We calculated the mean nearest-neighbour distance and effective electron mass of 14 crystals of space group Pm. The method was PBE, and the program was CP2K 2026.2.

```
crystal	mean nearest-neighbour distance (Å)	electron mass (mₑ)
SiGe5N8	1.825	0.275
TaNb2VO10	1.828	2.109
HfSiGe3SnN8	1.863	0.275
ZrTi3O8	1.869	1.648
HfGe5N8	1.872	0.247
HfSiGe2O8	1.891	0.313
Ge3Sn3N8	1.918	0.150
SiGeSn2O8	1.918	0.206
Zr2HfTiO8	1.943	1.264
MgZn7O8	2.005	0.168
ZrHfGeSnO8	2.021	0.356
Zr2TiPb3O9	2.071	0.329
Zn2CdSnO4	2.074	0.489
Cd4SeS3	2.586	0.102
```

Of all crystals listed, TaNb2VO10 has the largest effective electron mass (2.109 mₑ). Cd4SeS3 has the smallest effective electron mass (0.102 mₑ). No clear trend links the effective electron mass to the mean nearest-neighbour distance here. 3 crystals in the table contain titanium. Their mean effective electron mass is 1.080 mₑ. The remaining crystals average 0.426 mₑ.